Computed formation energy, maximum zone-centre phonon frequency without LO shift and volume per atom of selected crystals that contain zirconium

This table lists the formation energy, maximum zone-centre phonon frequency without LO shift and volume per atom of 10 crystals that contain zirconium, calculated with PBE+D3(BJ) in VASP.

| crystal | formation energy (eV/atom) | max. phonon at Γ, no LO shift (cm⁻¹) | volume per atom (Å³) |
|---|---|---|---|
| ZrTe2 (CdI2 type) | -0.89 | 224.4 | 28.36 |
| Zr2I3Br3 (Pm) | -1.44 | 236.7 | 33.84 |
| ZrHfSe4 (C2/m) | -1.34 | 237.6 | 24.28 |
| ZrPtSe4 (P2/m) | -0.76 | 240.4 | 22.22 |
| ZrSeS (P3m1) | -1.50 | 309.4 | 23.08 |
| ZrHfSeS3 (P3m1) | -1.59 | 331.3 | 22.30 |
| ZrHf4S10 (C2/m) | -1.69 | 333.7 | 21.57 |
| ZrCl4 (P2/c) | -1.92 | 396.4 | 27.55 |
| ZrNCl (R-3m) | -1.95 | 607.8 | 17.18 |
| ZrTiI2N2 (Pmm2) | -1.45 | 653.2 | 22.18 |

As a tendency, the maximum zone-centre phonon frequency without LO shift is lower for crystals whose formation energy is higher. ZrTiI2N2 and ZrHf4S10 run against the tendency: with a formation energy of -1.45 eV/atom against -1.69 eV/atom, ZrTiI2N2 has the higher formation energy, whereas its maximum zone-centre phonon frequency without LO shift, 653.2 cm⁻¹ against 333.7 cm⁻¹, is higher. ZrPtSe4 and Zr2I3Br3 also do not follow the tendency. The formation energy of ZrPtSe4 is -0.76 eV/atom and that of Zr2I3Br3 is -1.44 eV/atom, so ZrPtSe4 has the higher formation energy. Its maximum zone-centre phonon frequency without LO shift, however, is 240.4 cm⁻¹, which is higher than the 236.7 cm⁻¹ of Zr2I3Br3. Zr2I3Br3 and ZrTiI2N2 have nearly the same formation energy (-1.44 eV/atom and -1.45 eV/atom) but clearly different values of the maximum zone-centre phonon frequency without LO shift (236.7 cm⁻¹ and 653.2 cm⁻¹).